For this exercise we computed the densities of 16 crystals of two elements with PET-OMat-S, using UPET, and collected the results in the following table. The mean atomic mass in the table is not a result of the calculations, since it follows directly from the chemical formula.

```
crystal   structure  density (g/cm³)  mean atomic mass (u)
Si5C           Imm2              2.6                    25
MgTi        WC type              3.1                    36
TiAl3      P6_3/mmc              3.4                    32
Sr2As        I4/mmm              4.1                    83
Ti3O5          C2/m              4.2                    28
V3Cu          Pm-3n              6.9                    54
Fe2P         P4/nmm              7.0                    48
Mn2Sb        P4/nmm              7.6                    77
Mn3Ga    Cu3Au type              8.0                    59
MnCu           R-3m              8.1                    59
Co2Pd        I4/mmm             10.0                    75
TaMo3        P4/mmm             11.9                   117
InAu           Cmmm             11.9                   156
HfTa          P-3m1             14.7                   180
CuW3     Cu3Au type             16.9                   154
HfOs      CsCl type             17.7                   184
```

The density is highest for HfOs, at 17.7 g/cm³, and lowest for Si5C, at 2.6 g/cm³. Crystals with a higher mean atomic mass tend to have a higher density as well. You can see an exception in Sr2As and Mn3Ga: Sr2As has the higher mean atomic mass of the two, 83 u compared with 59 u, and still its density (4.1 g/cm³) is lower than that of Mn3Ga (8.0 g/cm³). Each atom of Sr2As occupies 33.59 Å³, compared with 12.11 Å³ for Mn3Ga. Because density is the mean atomic mass divided by this volume, the more spacious structure makes Sr2As the less dense crystal even though its atoms are heavier. Another counterexample is found in MgTi and Ti3O5, since MgTi has the higher mean atomic mass of the two (36 u, compared with 28 u for Ti3O5) and yet its density, 3.1 g/cm³, is lower than the 4.2 g/cm³ of Ti3O5. Why is MgTi less dense than Ti3O5 despite its heavier atoms? Its atoms each take up 19.07 Å³, whereas those of Ti3O5 need only 11.09 Å³, and since density equals mean atomic mass over volume per atom, that is what decides the comparison. For the 3 crystals in the table that contain titanium, the density averages 3.6 g/cm³. The other crystals have a mean density of 9.8 g/cm³.